# Computed shear modulus and effective hole mass of crystals that contain oxygen

We calculated the shear modulus and effective hole mass of 10 crystals that contain oxygen with PBE. The runs were done in VASP 6.6.1. The table below collects the results.

```json
[
  {"crystal": "NbPbAsO6", "structure": "P312", "shear modulus (GPa)": 39.20, "hole mass (mₑ)": 0.6},
  {"crystal": "Yb4S3O", "structure": "Pm-3m", "shear modulus (GPa)": 49.90, "hole mass (mₑ)": 0.6},
  {"crystal": "Zn5BeO6", "structure": "P31m", "shear modulus (GPa)": 50.94, "hole mass (mₑ)": 0.7},
  {"crystal": "TiCd2O4", "structure": "Pbam", "shear modulus (GPa)": 46.08, "hole mass (mₑ)": 1.2},
  {"crystal": "LaTi2TaO8", "structure": "I-4m2", "shear modulus (GPa)": 52.59, "hole mass (mₑ)": 1.4},
  {"crystal": "Mg2PbO4", "structure": "spinel", "shear modulus (GPa)": 51.83, "hole mass (mₑ)": 1.6},
  {"crystal": "MgPdO2", "structure": "Pmna", "shear modulus (GPa)": 35.01, "hole mass (mₑ)": 1.9},
  {"crystal": "Hf2SiSnO8", "structure": "Cmm2", "shear modulus (GPa)": 111.46, "hole mass (mₑ)": 2.0},
  {"crystal": "Si2N2O", "structure": "Cmc2_1", "shear modulus (GPa)": 94.31, "hole mass (mₑ)": 2.3},
  {"crystal": "GeO2", "structure": "P4_12_12", "shear modulus (GPa)": 23.71, "hole mass (mₑ)": 2.9}
]
```

We find no clear trend between the shear modulus and the effective hole mass.